## Crystals of space group Immm: effective electron mass and band gap

This table gives 6 crystals of space group Immm with their effective electron mass and band gap, calculated in VASP 6.6.1 with PBE. Geometries come from an earlier relaxation with PBEsol.

| crystal | electron mass (mₑ) | band gap (eV) |
|---|---|---|
| HfGeSn2O8 | 0.263 | 1.5 |
| Hf2GeO6 | 0.530 | 0.9 |
| Mg3Cd2O5 | 0.261 | 1.4 |
| ZnSn2F6 | 0.571 | 3.0 |
| Hf2SiGeO8 | 0.407 | 1.6 |
| ZnCd2F6 | 0.379 | 3.1 |

Here band gap says little about effective electron mass. ZnSn2F6 has the largest effective electron mass at 0.571 mₑ. Mg3Cd2O5 has the smallest effective electron mass at 0.261 mₑ.

PBE usually gives band gaps smaller than measured.